# Maximum gap near the Fermi level and maximum atomic spin moment for a set of point defects in crystals that contain nitrogen

For 12 point defects in crystals that contain nitrogen, the maximum gap near the Fermi level and maximum atomic spin moment were calculated with PBEsol, using Quantum ESPRESSO 7.5, and are given below. The geometries used here came from an earlier relaxation with PBE.

```
crystal   crystal structure                                                                  defect  max. gap near the Fermi level (eV)  max. spin moment of an atom (μB)
Si3N4                 I-43d                                              Al-doped, cell of 28 atoms                               3.807                             0.061
AlBN2                     –                        N vacancy (next to 2 B), sheet, cell of 31 atoms                               1.387                             0.071
Si2N2O               Cmc2_1                                              Se-doped, cell of 30 atoms                               2.554                             0.101
Al3InN4               P-43m                                              Cd-doped, cell of 32 atoms                               2.036                             0.121
Y3InN4                 R-3m  In vacancy, +1.2% biaxial strain in the (0001) plane, cell of 31 atoms                               1.082                             0.121
V3Sb3N8                  R3                                              Ge-doped, cell of 28 atoms                               0.978                             0.121
Sc4AlN5                C2/m                              Sc vacancy (site 1 of 2), cell of 29 atoms                               0.609                             0.129
ScAlN2                   Cm                                                                16.7% Sr                               2.568                             0.277
AlN                wurtzite                                               C-doped, cell of 36 atoms                               3.184                             0.329
Si3Ge3N8                 Pm                                                                 12.5% C                               1.672                             0.373
ZrHf2N4                  Pm                                        F interstitial, cell of 29 atoms                               1.845                             0.420
Ge2SiN4                  Cc                              Ge vacancy (site 2 of 2), cell of 27 atoms                               1.571                             0.471
```

Of the crystals in the table, Al-doped Si3N4 had the largest maximum gap near the Fermi level, at 3.807 eV, and the Sc vacancy in Sc4AlN5 the smallest, at 0.609 eV. Sorting the crystals by maximum atomic spin moment did not bring the maximum gaps near the Fermi level into any clear order.